**Calculated effective hole mass, longitudinal speed of sound and maximum zone-centre phonon frequency without LO shift for a set of crystals of space group P3m1**

Here we give the effective hole mass, longitudinal speed of sound and maximum zone-centre phonon frequency without LO shift for 9 crystals of space group P3m1. These are calculated values, obtained with LDA in CP2K 2026.2.

| crystal | hole mass (mₑ) | longitudinal speed of sound (km/s) | max. phonon at Γ, no LO shift (cm⁻¹) |
|---|---|---|---|
| InAlSb2 | 0.1 | 4.1 | 312 |
| AlGa2As3 | 0.1 | 5.2 | 372 |
| GaB2SbAs2 | 0.2 | 5.9 | 644 |
| Al3Sb2As | 0.2 | 5.1 | 362 |
| Zn3HgSe2S2 | 0.2 | 4.3 | 343 |
| Al3SbAs2 | 0.2 | 5.4 | 375 |
| Al4AsP3 | 0.4 | 7.2 | 460 |
| LaYS3 | 0.4 | 4.7 | 299 |
| ScAlP2 | 2.2 | 6.3 | 394 |

The maximum zone-centre phonon frequency without LO shift ranges from 299 cm⁻¹ for LaYS3 to 644 cm⁻¹ for GaB2SbAs2. Crystals with a higher maximum zone-centre phonon frequency without LO shift tend to have a higher longitudinal speed of sound as well, though not without exceptions. InAlSb2 goes against the trend when set beside LaYS3. Its maximum zone-centre phonon frequency without LO shift is higher, 312 cm⁻¹ against 299 cm⁻¹, while its longitudinal speed of sound is lower, 4.1 km/s against 4.7 km/s. The 5 crystals that contain arsenic have a mean maximum zone-centre phonon frequency without LO shift of 443 cm⁻¹, compared with 337 cm⁻¹ for the rest.